For 13 crystals of space group Amm2, unnamed-code calculations at the r2SCAN level give the volume per atom, density and formation energy shown below. The column of mean atomic mass follows directly from each formula.

```
crystal      volume per atom (Å³)  mean atomic mass (u)  density (g/cm³)  formation energy (eV/atom)
LiMg14Zr                     22.3                 27.40            2.036                        0.03
Mg5Zn3                       18.5                 39.71            3.565                       −0.03
Mg6CuSb                      21.3                 41.39            3.232                       −0.02
Mg6AgSb                      21.9                 46.93            3.565                       −0.09
TaNbO5                       13.8                 50.55            6.081                       −2.97
NaHf2FeO6                    13.7                 53.18            6.462                       −2.69
HfTiSi4                      15.2                 56.45            6.168                       −0.55
Mg6AuSb                      21.8                 58.07            4.415                       −0.20
AlGa3SbAsP2                  22.9                 61.85            4.490                       −0.45
Nb2WCN2                      10.8                 68.28           10.512                       −0.76
Y3Mg3CuAg2                   22.7                 68.77            5.021                       −0.07
AlWSe3S                      21.8                 79.97            6.092                       −0.48
TiNb5Ru7W                    15.5                100.27           10.714                       −0.25
```

The highest formation energy belongs to LiMg14Zr (0.03 eV/atom), the lowest to TaNbO5 (−2.97 eV/atom). By and large, the crystals with the higher density are those with the lower formation energy.

TiNb5Ru7W and TaNbO5 break the pattern. The density of TiNb5Ru7W is higher (10.714 g/cm³ against 6.081 g/cm³), but its formation energy is higher (−0.25 eV/atom against −2.97 eV/atom). In the series Mg6CuSb −0.02 eV/atom, Mg6AgSb −0.09 eV/atom, Mg6AuSb −0.20 eV/atom, one element moves down its group and the formation energy falls at each step.

Whether each of these crystals can be made is not shown by such calculations, and some are known only on paper.